Listed are 17 point defects in crystals that contain cobalt. For each, change in volume per atom, distance to the site's neighbours and maximum atomic spin moment were calculated with PBEsol, using VASP.

```
crystal,crystal structure,defect,change in volume (%),mean distance to neighbours (Å),max. spin moment of an atom (μB)
Co4SiGe3,R3,"12.5% Fe, −1% biaxial strain in the (0001) plane",0.1,2.58,0.57
CoPd,P3m1,25% Fe,0.9,2.64,2.83
Fe5Co3,Im-3m,"Mn-doped, cell of 32 atoms",-0.2,2.42,2.63
Fe9Co7,Pm-3m,11.1% Mn,0.0,2.43,2.67
Co,fcc,12.5% Ni,-0.1,2.45,1.63
Al4CoNi3,P4/mmm,"8.33% Pt, +1.5% biaxial strain in the (001) plane",1.1,2.69,0.21
AlCo,NiAs type,25% In,7.8,2.72,0.74
Co3Rh,P-6m2,11.1% Pd,0.2,2.58,1.75
CoS,NiAs type,"Bi-doped, cell of 36 atoms",6.2,2.63,0.26
YCo5,P6/mmm,10% Ni,-0.1,2.40,1.45
Co7Rh3,P3m1,4.76% Fe,0.3,2.51,2.51
Li6CoCl8,Fm-3m,"Zn-doped, cell of 30 atoms",-0.1,2.45,2.19
Fe3Co4,I4mm,25% Pd,6.3,2.62,2.71
CoSi,P2_13,25% Fe,0.6,2.52,0.42
Co2Rh,P3m1,25% Ni,-2.2,2.53,1.80
MnCoNi3Pt3,P4mm,8.33% Fe,-0.9,2.58,3.38
Fe3Co3Si2,R3m,25% As,1.7,2.43,2.70
```

Distance to the site's neighbours and maximum atomic spin moment show no clear relation in this table. For the 4 entries that contain iron, the mean maximum atomic spin moment is 2.68 μB. It is 1.52 μB for all other entries. For CoPd with 25% Fe and Bi-doped CoS, distance to the site's neighbours is nearly the same, 2.64 Å and 2.63 Å. Maximum atomic spin moment, at 2.83 μB and 0.26 μB, is clearly different.